# Crystals of space group Pnma: computed formation energy, maximum atomic spin moment and volume per atom

The table below lists the formation energy, maximum atomic spin moment and volume per atom of 9 crystals of space group Pnma, all calculated with PBE+U in VASP.

| crystal | formation energy (eV/atom) | max. spin moment of an atom (μB) | volume per atom (Å³) |
|---|---|---|---|
| VTlAgO4 | -1.54 | 0.0 | 17.1 |
| KTiNiO4 | -2.27 | 1.3 | 12.7 |
| CrHgSbO4 | -1.37 | 3.7 | 16.6 |
| Li3FeO3 | -2.01 | 4.1 | 10.2 |
| CaVFeO4 | -2.51 | 4.3 | 11.0 |
| CaMnGeO4 | -2.57 | 4.6 | 13.9 |
| Ba2EuInP3 | -0.96 | 6.7 | 30.7 |
| GdAlO3 | -3.68 | 6.8 | 10.7 |
| GdIrSn | -0.78 | 6.9 | 22.0 |

Among these crystals, the highest formation energy belongs to GdIrSn (-0.78 eV/atom) and the lowest formation energy to GdAlO3 (-3.68 eV/atom). In most cases, a crystal with a larger volume per atom also has a higher formation energy. Against this trend, CaMnGeO4 has a larger volume per atom than Li3FeO3 (13.9 Å³ and 10.2 Å³), but a formation energy that is lower, -2.57 eV/atom as opposed to -2.01 eV/atom.